The table lists bulk modulus, shear modulus and volume per atom for 7 crystals of three elements. All values were calculated with PBE+D3(BJ) in the unnamed plane-wave code.

| crystal | structure | bulk modulus (GPa) | shear modulus (GPa) | volume per atom (Å³) |
|---|---|---|---|---|
| Nb2Br3Cl5 | P1 | 15.92 | 8 | 26.25 |
| MnPbI4 | R-3m | 16.23 | 8 | 36.54 |
| Bi2Te2S | R-3m | 37.25 | 23 | 30.64 |
| BiSbS3 | R3m | 37.66 | 25 | 24.57 |
| Zr2Se3S | P3m1 | 36.80 | 26 | 23.69 |
| SiGeP2 | Cm | 39.52 | 33 | 19.46 |
| Hf2CS2 | I4/mmm | 62.63 | 40 | 19.78 |

- The bulk modulus spans from 15.92 GPa for Nb2Br3Cl5 to 62.63 GPa for Hf2CS2.
- The trend is positive. A higher shear modulus usually comes with a higher bulk modulus.
- Zr2Se3S goes against this trend. Its shear modulus is higher than that of Bi2Te2S, 26 GPa against 23 GPa. Yet its bulk modulus is lower, 36.80 GPa against 37.25 GPa.
- Mean bulk modulus: 43.59 GPa for the 4 crystals that contain sulfur, 23.89 GPa for all others.